### Surface energy and mean nearest-neighbour distance of films that contain germanium

Below are surface energy and mean nearest-neighbour distance of 13 films that contain germanium. All values come from MACE-MPA-0 calculations in MACE.

| crystal | crystal structure | film | surface energy (J/m²) | mean nearest-neighbour distance (Å) |
|---|---|---|---|---|
| NiPtGe(100) | Pmmn | 5.6 Å | 1.113 | 2.362 |
| CaLi2GeO4(100) | I-42m | 7.7 Å | 1.026 | 1.899 |
| Si2GeC(11-20) | R3m | 5.1 Å | 0.863 | 2.011 |
| Ni2Ge(11-20) | P6_3/mmc | 6.0 Å | 1.373 | 2.430 |
| VGe2(11-20) | P6_222 | 8.7 Å | 1.271 | 2.556 |
| SiGeO4(100) | Cmmm | 6.1 Å | 0.933 | 1.759 |
| Ti2CoAuGe2(100) | Pmn2_1 | 5.7 Å | 1.606 | 2.503 |
| GePbSe2(110) | P4/mmm | 6.0 Å | 0.029 | 2.680 |
| Cu2GeSe3(100) | Imm2 | 4.0 Å | 0.229 | 2.366 |
| PtGe(100) | Pnma | 8.6 Å | 1.225 | 2.503 |
| NbWGe4(110) | C2/m | 9.3 Å | 1.456 | 2.698 |
| Ge2SiN4(010) | P2_1/m | 6.1 Å | 1.916 | 1.730 |
| ThRu2Ge2(100) | I4/mmm | 4.2 Å | 1.450 | 2.451 |

The highest surface energy is found for Ge2SiN4(010) and the lowest surface energy for GePbSe2(110), at 1.916 J/m² and 0.029 J/m². No clear link between the surface energy and the mean nearest-neighbour distance appears here.